What follows is a table of electron affinity, layer spacing and band gap for 13 sheets that contain cadmium, all of it calculated with PBE+D3(BJ) in GPAW.

| crystal | form | electron affinity (eV) | layer spacing (Å) | band gap (eV) |
|---|---|---|---|---|
| CdF2 | parallel, F over Cd | 5.18 | 3.536 | 3.450 |
| CaCdCl4 | 2 layers | 4.01 | 5.837 | 4.007 |
| ZnCdCl4 | 3 layers | 3.99 | 5.854 | 3.841 |
| TiCdCl6 | 2 layers | 5.79 | 5.856 | 1.977 |
| CdCl2 | 4 layers | 4.32 | 5.874 | 3.616 |
| CdHgCl4 | 2 layers | 5.00 | 5.893 | 2.651 |
| CaCdBr4 | 2 layers | 4.11 | 6.341 | 3.242 |
| CdBr2 | 2 layers | 4.12 | 6.344 | 3.062 |
| ZnCdP2S6 | 2 layers | 4.05 | 6.470 | 2.071 |
| Cd2I3Cl | 3 layers | 4.27 | 6.788 | 2.023 |
| CdGeI4 | 2 layers | 3.96 | 6.881 | 1.892 |
| CdI2 | parallel, I over Cd | 4.02 | 6.884 | 2.235 |
| CdPbI4 | 2 layers | 3.93 | 6.910 | 2.161 |

Of all the crystals in the table, CdPbI4 has the largest layer spacing, 6.910 Å. The smallest layer spacing, 3.536 Å, belongs to CdF2. The band gap and the layer spacing largely move against each other: the larger the one, the smaller the other, as a rule. The rule does not hold for CdBr2 compared with TiCdCl6. Its band gap is larger (3.062 eV versus 1.977 eV), but its layer spacing is larger (6.344 Å versus 5.856 Å). Splitting the table in two, I get a mean layer spacing of 6.866 Å for the 4 crystals that contain iodine and of 5.778 Å for the rest.